The table lists the densities of states near the Fermi level of 10 crystals that contain tellurium, calculated with LDA in PySCF. Structural relaxation had been carried out with r2SCAN+rVV10 before the present calculations. Unlike the other columns, the mean atomic mass is derived from the formula rather than calculated.

```
crystal     structure  mean atomic mass (u)  DOS within 0.2 eV of the Fermi level (states/eV per atom)
GeSnTe2          P4mm                 111.6                                                       0.39
CdSnTe2          P4mm                 121.6                                                       0.37
ReSnTe3S         P3m1                 120.0                                                       0.62
GeTe             P3m1                 100.1                                                       0.15
GaGe2SbTe5       P3m1                 108.3                                                       0.30
ReMoTe3S         P3m1                 116.2                                                       0.52
ReWTe3S          P3m1                 130.8                                                       0.49
Hf2Te3Se         P3m1                 136.5                                                       0.24
MoSnTe4          P2/m                 120.8                                                       0.64
Sn2Te3Se         P3m1                 116.5                                                       0.53
```

The highest density of states near the Fermi level in the set belongs to MoSnTe4, at 0.64 states/eV per atom, while GeTe has the lowest density of states near the Fermi level, at 0.15 states/eV per atom. Across these crystals, the mean atomic mass does not follow the density of states near the Fermi level in any clear way. The 3 crystals that contain germanium have a mean density of states near the Fermi level of 0.28 states/eV per atom, compared with 0.49 states/eV per atom for the others.